## Calculated static permittivity, band gap and refractive index of crystals that contain fluorine

I've put the static permittivity, band gap and refractive index of 15 crystals that contain fluorine into the table below. The figures come from PBE calculations run in the unnamed code.

```
crystal            static relative permittivity  band gap (eV)  long-wavelength refractive index
BaF2 (fluorite)                            9.12          6.730                              1.53
KSrCO3F (P-6m2)                           11.93          4.103                              1.52
CaCd3F8 (Pm-3m)                            9.62          3.483                              1.64
GaF3 (R-3c)                                6.88          4.690                              1.53
Ba2IBrF2 (P2_1/m)                         11.07          4.231                              1.85
ZnF2 (P4_2/mnm)                            8.61          3.522                              1.60
SrMgF4 (Cmc2_1)                           11.76          6.698                              1.47
AlF3 (R-3c)                                5.13          7.555                              1.40
CaF2 (fluorite)                            8.73          7.142                              1.50
CdF2 (Pnma)                               12.13          2.802                              1.74
BaF2 (Pnma)                               13.68          6.954                              1.59
Cs2SiF6 (Fm-3m)                            6.00          6.860                              1.40
CaCdF4 (P4/mmm)                            9.39          4.085                              1.59
YF3 (ReO3 type)                            6.42          7.201                              1.40
BaIF (P4/nmm)                             10.36          4.060                              1.90
```

If you compare two crystals, the one with the larger band gap usually has the lower refractive index. The trend breaks down for BaF2 (Pnma) and KSrCO3F. Although BaF2 (Pnma) has the larger band gap of the two (6.954 eV and 4.103 eV), its refractive index is higher than that of KSrCO3F (1.59 and 1.52). Comparing Ba2IBrF2 with ZnF2 turns up another exception. The band gap of Ba2IBrF2 is larger at 4.231 eV, against 3.522 eV for ZnF2, whereas its refractive index is higher, at 1.85 against 1.60. With a band gap of 4.103 eV, KSrCO3F is very close to BaIF at 4.060 eV. Their refractive index is another matter, at 1.52 and 1.90 respectively. AlF3 has the largest band gap in the table, at 7.555 eV, and CdF2 the smallest, at 2.802 eV.